### Calculated band gap and volume per atom of crystals that contain rubidium

Listed below are 16 crystals that contain rubidium together with their band gap and volume per atom, as calculated with PBE in CP2K 2026.2.

| crystal | structure | band gap (eV) | volume per atom (Å³) |
|---|---|---|---|
| CsRbZrCl6 | F-43m | 3.702 | 33.410 |
| Rb2SnPbBr6 | P4/mmm | 1.043 | 41.995 |
| RbLaZr2S6 | P4/mmm | 0.203 | 24.968 |
| RbLuO2 | R-3m | 3.276 | 16.783 |
| RbI | rock salt | 3.596 | 52.561 |
| RbIn2Au4 | I4/mcm | 0.000 | 24.793 |
| RbCd2AsSe | I-4m2 | 0.000 | 35.429 |
| Rb3NbSe4 | I-42m | 1.992 | 47.480 |
| Rb2Sn2O3 | R-3m | 1.234 | 25.307 |
| RbCa4AsO3 | P-6m2 | 1.295 | 25.275 |
| RbKHgO2 | I4mm | 2.009 | 24.578 |
| Rb2MnS2 | Ibam | 1.363 | 30.968 |
| CsRbH2 | P4/mmm | 1.831 | 29.439 |
| Rb2ZrCl6 | Fm-3m | 3.595 | 31.667 |
| Rb2InAuI6 | P4/mmm | 0.000 | 42.925 |
| Rb2PdCl4 | P4/mmm | 1.399 | 34.653 |

Compare RbLaZr2S6 and RbKHgO2: the volume per atom is 24.968 Å³ and 24.578 Å³, nearly identical, whereas the band gap is 0.203 eV and 2.009 eV. In this table, the volume per atom and the band gap show no clear relation to each other. If we separate out the 3 crystals that contain chlorine, their mean band gap comes to 2.899 eV, while the rest average 1.372 eV.

Volumes from PBE tend to be slightly larger than measured values, so the densities come out slightly too low.